# Exercise: Young's modulus, Poisson's ratio, bulk modulus and longitudinal speed of sound of crystals of two elements

The Young's modulus, Poisson's ratio, bulk modulus and longitudinal speed of sound of 14 crystals of two elements are given below. These values come from calculations with PBEsol+D3(BJ) in GPAW.

| crystal | structure | Young's modulus (GPa) | Poisson's ratio | bulk modulus (GPa) | longitudinal speed of sound (km/s) |
|---|---|---|---|---|---|
| BaHg | CsCl type | 46 | 0.272 | 33.56 | 2.6 |
| SrHg | CsCl type | 52 | 0.277 | 39.10 | 2.8 |
| GaBi | zinc blende | 57 | 0.300 | 47.30 | 3.2 |
| CaHg | CsCl type | 69 | 0.267 | 49.43 | 3.2 |
| GaSb | zinc blende | 81 | 0.266 | 57.68 | 4.2 |
| Al2Au | antifluorite | 115 | 0.346 | 124.63 | 4.8 |
| GaAs | wurtzite | 106 | 0.269 | 76.46 | 5.0 |
| AlAs | wurtzite | 97 | 0.289 | 76.88 | 5.8 |
| ZnO | rock salt | 204 | 0.329 | 199.55 | 6.5 |
| Li2S | P6_3/mmc | 69 | 0.247 | 45.23 | 6.9 |
| Li2S | Pnma | 77 | 0.244 | 50.00 | 6.9 |
| GaN | zinc blende | 256 | 0.294 | 206.97 | 7.5 |
| MgO | rock salt | 322 | 0.181 | 168.50 | 9.8 |
| LiH | rock salt | 109 | 0.068 | 41.87 | 11.2 |

The bulk modulus ranges from 33.56 GPa for BaHg to 206.97 GPa for GaN. So GaN has the highest value, and BaHg has the lowest. There is a general trend between the Young's modulus and the bulk modulus. It is not strict, but a higher Young's modulus mostly means a higher bulk modulus.

LiH and Li2S (Pnma) run against this tendency. Although LiH has the higher Young's modulus (109 GPa, compared with 77 GPa for Li2S (Pnma)), its bulk modulus of 41.87 GPa is lower than the 50.00 GPa of Li2S (Pnma). Take CaHg 49.43 GPa, SrHg 39.10 GPa, BaHg 33.56 GPa. From one member to the next, a single element is replaced by the one below it in its group. Each step decreases the bulk modulus.